# Computed density and volume per atom of crystals that contain strontium

The values of density and volume per atom shown here for 10 crystals that contain strontium come from SevenNet-l3i5 calculations carried out in SevenNet 0.13.0. The mean atomic mass is not a calculated result. It follows directly from the chemical formula.

| crystal | mean atomic mass (u) | density (g/cm³) | volume per atom (Å³) |
|---|---|---|---|
| Sr2HfMnO6 (P4/mmm) | 50.5 | 6.4 | 13.132 |
| Sr2ScVO6 (I4/m) | 36.7 | 4.8 | 12.640 |
| SrSc2NbO6 (R32) | 36.6 | 4.6 | 13.195 |
| SrSc2HfO6 (R32) | 45.2 | 5.8 | 12.908 |
| Sr2ZrRuO6 (P4/mmm) | 46.4 | 5.6 | 13.638 |
| BaSrHfNbO6 (F-43m) | 59.2 | 6.9 | 14.273 |
| Sr2TaGaO6 (P4/mcc) | 52.2 | 6.8 | 12.762 |
| Sr3GeS (P3m1) | 73.5 | 3.5 | 34.430 |
| BaSrHfSnO6 (F-43m) | 61.8 | 7.1 | 14.397 |
| Sr4Fe2NiPtO12 (I4/mmm) | 45.4 | 6.1 | 12.389 |

Broadly speaking, crystals whose volume per atom is larger mostly have a higher mean atomic mass too. One exception is SrSc2NbO6 against Sr2TaGaO6: SrSc2NbO6 has the larger volume per atom (13.195 Å³ against 12.762 Å³), yet its mean atomic mass is lower, at 36.6 u compared with 52.2 u. Sr2ScVO6 and Sr2TaGaO6 have almost the same volume per atom (12.640 Å³ and 12.762 Å³), but their mean atomic mass differs clearly: 36.7 u against 52.2 u.